### Crystals with the rock-salt structure: formation energy and band gap

Below are the formation energy and band gap of 11 crystals with the rock-salt structure. They were calculated, not measured. The method was HSE06, and the program was VASP. The mean atomic mass was taken from the formula. The calculations do not affect it.

\begin{tabular}{lrrr}
\hline
crystal & mean atomic mass (u) & formation energy (eV/atom) & band gap (eV) \\
\hline
TaP & 106.0 & -0.478 & 0.00 \\
MgS & 28.2 & -1.568 & 3.79 \\
TlCl & 119.9 & -1.059 & 3.33 \\
ZnS & 48.7 & -0.622 & 0.71 \\
YN & 51.5 & -1.898 & 1.09 \\
PbSe & 143.1 & -0.613 & 0.81 \\
SrO & 51.8 & -2.798 & 4.77 \\
PdTe & 117.0 & -0.392 & 0.00 \\
CaO & 28.0 & -3.034 & 5.32 \\
ZrS & 61.6 & -1.489 & 0.00 \\
PbS & 119.6 & -0.551 & 0.89 \\
\hline
\end{tabular}

The table shows a tendency. A higher formation energy usually comes with a smaller band gap. PbS does not fit this pattern when set beside ZrS. Its formation energy is higher, −0.551 eV/atom against −1.489 eV/atom. Its band gap is larger, 0.89 eV against 0.00 eV.